Results for crystals of three elements: formation energy, mean nearest-neighbour distance and maximum zone-centre phonon frequency without LO shift

The table lists formation energy, mean nearest-neighbour distance and maximum zone-centre phonon frequency without LO shift for 12 crystals of three elements, calculated with WC in SIESTA 5.4.2. The mean atomic mass in the table comes from the formula of each crystal rather than from the calculations.

| crystal | formation energy (eV/atom) | mean atomic mass (u) | mean nearest-neighbour distance (Å) | max. phonon at Γ, no LO shift (cm⁻¹) |
|---|---|---|---|---|
| ScZn3C2 (P6/mmm) | 0.61 | 44.2 | 2.3111 | 475.12 |
| BaPbH6 (R-3m) | 0.04 | 43.8 | 2.0519 | 1369.46 |
| Sn2Sb2Se5 (Cm) | -0.33 | 97.3 | 2.8099 | 160.98 |
| Al2CoAg (P4/mmm) | -0.34 | 55.2 | 2.5537 | 357.56 |
| Pb3Te2Se (I4/mmm) | -0.45 | 159.3 | 3.1279 | 118.05 |
| GeSnS2 (R-3m) | -0.51 | 63.9 | 2.7599 | 231.95 |
| ZnGeO2 (Pmc2_1) | -1.38 | 42.5 | 1.9049 | 651.67 |
| Li2PbO2 (C2/c) | -1.49 | 50.6 | 1.9260 | 753.14 |
| LaH2F (P6/mmm) | -1.71 | 40.0 | 2.3521 | 1147.55 |
| HfGeO4 (I-4m2) | -2.54 | 52.5 | 1.9511 | 739.43 |
| YTaO4 (Cmmm) | -3.36 | 55.6 | 2.0207 | 806.14 |
| ScAlO3 (R-3c) | -3.38 | 24.0 | 1.9152 | 752.80 |

In maximum zone-centre phonon frequency without LO shift, the table spans from Pb3Te2Se, at 118.05 cm⁻¹, up to BaPbH6, at 1369.46 cm⁻¹. On the whole, mean atomic mass and maximum zone-centre phonon frequency without LO shift move in opposite directions here: where the mean atomic mass is higher, the maximum zone-centre phonon frequency without LO shift is mostly lower.

The comparison of YTaO4 with ScZn3C2 runs against the tendency: the mean atomic mass of YTaO4 is higher (55.6 u against 44.2 u), whereas its maximum zone-centre phonon frequency without LO shift is higher (806.14 cm⁻¹ against 475.12 cm⁻¹). ScZn3C2 and BaPbH6 have nearly the same mean atomic mass (44.2 u and 43.8 u), yet their maximum zone-centre phonon frequencies without LO shift differ clearly: 475.12 cm⁻¹ and 1369.46 cm⁻¹.